## Table of band gap and density for crystals that contain strontium

This page collects the band gap and density of 10 crystals that contain strontium, as calculated with PBE in GPAW.

| crystal | structure | band gap (eV) | density (g/cm³) |
|---|---|---|---|
| Sr2ZrHfS6 | P-3m1 | 0.00 | 4.23 |
| SrCuP | P6_3/mmc | 0.00 | 4.76 |
| SrCoO2 | P4/mmm | 0.00 | 5.55 |
| SrCaMn2Bi4 | P4mm | 0.00 | 7.73 |
| SrGa2Sn2 | Imm2 | 0.00 | 5.62 |
| Sr4Sn3 | I-43d | 0.00 | 4.48 |
| SrScCu10 | P6/mmm | 0.00 | 6.95 |
| SrCa3S4 | Pm-3m | 2.43 | 2.84 |
| Rb2SrCaBr6 | P2_1/c | 4.50 | 3.37 |
| BaSrF4 | P4/nmm | 6.56 | 4.47 |

The density ranges from 2.84 g/cm³ for SrCa3S4 up to 7.73 g/cm³ for SrCaMn2Bi4. There is a general tendency here: where the band gap is larger, the density is usually lower. One exception is BaSrF4 against SrCa3S4: BaSrF4 has the larger band gap (6.56 eV against 2.43 eV), yet its density is higher, at 4.47 g/cm³ compared with 2.84 g/cm³.